Listed below are the change in volume per atom, distance to the site's neighbours and density of states near the Fermi level of 8 point defects in crystals that contain boron, as calculated with r2SCAN in GPAW.

| crystal | crystal structure | defect | change in volume (%) | mean distance to neighbours (Å) | DOS within 0.4 eV of the Fermi level (states/eV per atom) |
|---|---|---|---|---|---|
| Cr2AlB2 | Cmmm | 25% V | 2.328 | 2.190 | 0.656 |
| VB2 | P6/mmm | 25% W | 3.262 | 2.334 | 0.391 |
| AlMoB | Cmcm | 25% Ga | 0.073 | 2.343 | 0.210 |
| MoB2 | P6/mmm | Cl-doped, cell of 24 atoms | 10.110 | 2.392 | 0.388 |
| TiB2 | P6/mmm | 12.5% Nb | 1.026 | 2.405 | 0.169 |
| HfTiB4 | P6/mmm | Ag-doped, cell of 24 atoms | 2.773 | 2.476 | 0.154 |
| HfB2 | P6/mmm | Sc-doped, cell of 24 atoms | 0.022 | 2.511 | 0.093 |
| LaIr3B2 | P6/mmm | 25% Ba | 0.397 | 3.219 | 0.258 |

The largest distance to the site's neighbours in the table belongs to LaIr3B2 with 25% Ba, at 3.219 Å, and the smallest to Cr2AlB2 with 25% V, at 2.190 Å. Crystals with a larger distance to the site's neighbours mostly have a lower density of states near the Fermi level, though not every pair follows this. For LaIr3B2 with 25% Ba and TiB2 with 12.5% Nb the tendency is reversed: distance to the site's neighbours 3.219 Å against 2.405 Å, density of states near the Fermi level 0.258 states/eV per atom against 0.169 states/eV per atom, so LaIr3B2 with 25% Ba has the larger distance to the site's neighbours but the higher density of states near the Fermi level.